In this exercise we work with 9 crystals of space group P3m1, whose band gaps were computed at the LDA (VWN) level in FLEUR. All geometries come from an earlier relaxation with rev-vdW-DF2. Only the mean atomic mass was obtained without calculation, simply from the formula.

| crystal | mean atomic mass (u) | band gap (eV) |
|---|---|---|
| Zn2GeS3 | 50 | 0.858 |
| Zn2GeSe3 | 73 | 0.795 |
| Zn2GeTe3 | 98 | 0.702 |
| Zn2GeO3 | 42 | 0.637 |
| W3MoSe6S2 | 99 | 0.554 |
| GaInSbCl | 85 | 0.000 |
| SnTeSe | 108 | 0.000 |
| Nb2W2Te3Se5 | 111 | 0.000 |
| Ta3WSe7S | 109 | 0.000 |

Mean atomic mass and band gap tend to move in opposite directions here, a higher mean atomic mass mostly coming with a smaller band gap. Against the tendency, Zn2GeSe3 combines a higher mean atomic mass than Zn2GeO3 (73 u against 42 u) with a band gap that is larger (0.795 eV against 0.637 eV).

Another exception appears with W3MoSe6S2 and GaInSbCl: W3MoSe6S2 has the higher mean atomic mass (99 u against 85 u), yet its band gap is larger than that of GaInSbCl (0.554 eV against 0.000 eV). Along Zn2GeO3 0.637 eV, Zn2GeS3 0.858 eV, Zn2GeSe3 0.795 eV, Zn2GeTe3 0.702 eV, where one element moves down its group, the band gap does not change steadily in one direction.